The table lists the net spin moment per atom and density of states near the Fermi level of 8 sheets that contain chlorine. All values were calculated with PBE+D3(BJ) in GPAW 26.7.0.

| crystal | form | net moment per atom (μB) | DOS within 0.2 eV of the Fermi level (states/eV per atom) |
|---|---|---|---|
| ZrVAs2Cl2 | 2 layers | 0.16 | 0.54 |
| Ni2PBr2Cl | single layer | 0.18 | 0.37 |
| VBrClO | 2 layers | 0.25 | 0.36 |
| TiCl3 | 2 layers | 0.25 | 0.67 |
| VCl3 | 2 layers | 0.50 | 0.96 |
| Ca2FeClO3 | single layer | 0.60 | 0.37 |
| VClO | single layer | 0.67 | 0.76 |
| Fe2AsCl | single layer | 1.20 | 0.41 |

Of all crystals listed, VCl3 has the highest density of states near the Fermi level (0.96 states/eV per atom). VBrClO has the lowest density of states near the Fermi level (0.36 states/eV per atom). Knowing the net spin moment per atom of a crystal in this table does not help predict its density of states near the Fermi level. Splitting the table helps here. The 4 crystals that contain vanadium average 0.66 states/eV per atom in density of states near the Fermi level, and the rest average 0.46 states/eV per atom.